Calculations with PET-MAD-S 1.6, performed in UPET 0.3.1, provide the volume per atom and density of 8 crystals of space group P-4m2, which are shown in the table.

| crystal | volume per atom (Å³) | density (g/cm³) |
|---|---|---|
| LuTaO4 | 11.033 | 10.53 |
| RbGaCuAs2 | 26.476 | 4.62 |
| MgZn2Te3 | 30.142 | 4.94 |
| AlBSb2 | 23.519 | 4.97 |
| LuNbO4 | 11.033 | 8.32 |
| Ni2HN | 8.419 | 6.53 |
| Ga3InAs4 | 24.183 | 5.35 |
| AlGa2As3 | 22.862 | 4.74 |

In this set, LuTaO4 stands at the top in density, with 10.53 g/cm³, and RbGaCuAs2 at the bottom, with 4.62 g/cm³. In general, the density is lower where the volume per atom is larger, with some exceptions. The comparison of Ga3InAs4 with AlGa2As3 runs against this pattern. Although Ga3InAs4 has a larger volume per atom (24.183 Å³ versus 22.862 Å³), its density of 5.35 g/cm³ is higher than that of AlGa2As3 (4.74 g/cm³). Although Ga3InAs4 has the larger volume per atom, it is the denser of the two because its atoms are heavier on average, with a mean atomic mass of 78.0 u compared with 65.2 u for AlGa2As3. The mean density is 4.90 g/cm³ among the 3 crystals that contain gallium and 7.06 g/cm³ among those that do not.